**Maximum shift of a host atom and outward shift of the neighbours for a set of point defects in crystals that contain scandium**

Below are 7 point defects in crystals that contain scandium with their maximum shift of a host atom and outward shift of the neighbours. Each value was calculated in UPET with PET-MAD-S 1.6.

```
crystal     crystal structure                                               defect  max. shift of a host atom (Å)  mean outward shift of neighbours (Å)
ScAs                rock salt                         As vacancy, cell of 31 atoms                            0.1                                 0.127
Sc3Al2N5                 C2/m  N vacancy (next to 1 Al and 5 Sc), cell of 29 atoms                            0.1                                 0.033
Sc4InN5                  R-3m            N vacancy (site 2 of 3), cell of 29 atoms                            0.1                                 0.016
Sc7P3                  P6_3mc                          P vacancy, cell of 39 atoms                            0.2                                -0.039
Sc2GaInO6                  R3                  Ga-on-In antisite, cell of 40 atoms                            0.2                                -0.120
Y3Sc2InP6                P3m1      P-on-Y antisite (site 3 of 3), cell of 48 atoms                            0.3                                -0.135
Sr2Sc2As2C              P-6m2           Sc vacancy (6-fold site), cell of 27 atoms                            0.3                                -0.147
```

The largest outward shift of the neighbours belongs to the As vacancy in ScAs (0.127 Å). The smallest outward shift of the neighbours belongs to the Sc vacancy in Sr2Sc2As2C (-0.147 Å). In most cases, the outward shift of the neighbours is smaller where the maximum shift of a host atom is larger. This is a tendency, not a rule.